## Calculated work function and mean nearest-neighbour distance of films that contain tin

For 13 films that contain tin, the following table gives the work function and mean nearest-neighbour distance as calculated with LDA in VASP 6.6.1.

```
crystal           crystal structure                     film  work function (eV)  mean nearest-neighbour distance (Å)
LiCu2Sn(10-10)             P6_3/mmc                   10.9 Å               4.921                                 2.44
Pd2GeSn(100)                 Pmn2_1                    3.6 Å               4.655                                 2.47
AlCu3Sn2(10-10)                   –  11 Å, Al at the surface               4.402                                 2.50
CoSn(10-10)                  P6/mmm                   10.5 Å               4.608                                 2.52
CuSn(10-10)                       –  11 Å, Sn at the surface               4.606                                 2.54
AgAuPdSn(10-10)                   –   7 Å, Pd at the surface               4.834                                 2.63
PtSn4(001)                     Ccce                   12.7 Å               4.503                                 2.68
AgAuSn2(10-10)                    –   7 Å, Sn at the surface               4.471                                 2.73
Mg5Al6Sn4(11-20)                  –   7 Å, Sn at the surface               3.881                                 2.83
AuSn2(111)                 fluorite                   11.5 Å               4.306                                 2.84
Mg2Sn(10-10)                  P-62m                   14.6 Å               3.758                                 3.02
Mg3In3Sn2(0001)                   –  10 Å, In at the surface               4.190                                 3.05
Mg3Sn(0001)                       –  10 Å, Mg at the surface               3.811                                 3.06
```

The mean nearest-neighbour distance and the work function largely run against each other: a larger mean nearest-neighbour distance usually comes with a smaller work function. AgAuPdSn(10-10) and AlCu3Sn2(10-10) go against this tendency: AgAuPdSn(10-10) has the larger mean nearest-neighbour distance (2.63 Å against 2.50 Å), yet its work function is larger (4.834 eV against 4.402 eV).